For 12 crystals of space group Imm2, Poisson's ratio and transverse speed of sound were calculated with PET-OMAD-S, using UPET 0.3.1. The results are tabulated below. The mean atomic mass column comes from the chemical formula, not from the calculations.

| crystal | mean atomic mass (u) | Poisson's ratio | transverse speed of sound (km/s) |
|---|---|---|---|
| Ta2NbN3 | 82.8 | 0.237 | 3.914 |
| Hf2Ta2NbC5 | 87.2 | 0.247 | 3.592 |
| Ti2WCN2 | 53.3 | 0.259 | 4.212 |
| Rb2TiBr2Cl4 | 57.8 | 0.272 | 1.450 |
| Al4GaIn2Sb7 | 90.0 | 0.276 | 2.253 |
| Ga5Bi3P2 | 103.8 | 0.290 | 1.940 |
| Ti3Al6CuPt2 | 63.3 | 0.294 | 2.941 |
| AlIn6BP6N2 | 58.8 | 0.300 | 2.837 |
| Zn5TeSe4 | 77.0 | 0.304 | 2.204 |
| AlInBSb3 | 86.3 | 0.317 | 2.121 |
| Cd5TeSe4 | 100.6 | 0.364 | 1.592 |
| Hg5TeSe4 | 144.6 | 0.371 | 1.280 |

The highest Poisson's ratio in the table belongs to Hg5TeSe4 (0.371), the lowest to Ta2NbN3 (0.237). As a rule, the Poisson's ratio is lower in crystals whose transverse speed of sound is higher. AlIn6BP6N2 and Rb2TiBr2Cl4 break the pattern. Transverse speed of sound: 2.837 km/s for AlIn6BP6N2, 1.450 km/s for Rb2TiBr2Cl4. Poisson's ratio: 0.300 for AlIn6BP6N2, 0.272 for Rb2TiBr2Cl4, so the Poisson's ratio of AlIn6BP6N2 is higher. Replacing one element by the next heavier one in its group raises Poisson's ratio each time: Zn5TeSe4 0.304, Cd5TeSe4 0.364, Hg5TeSe4 0.371. For the 3 crystals that contain selenium, the mean Poisson's ratio comes to 0.346. The other crystals give 0.277.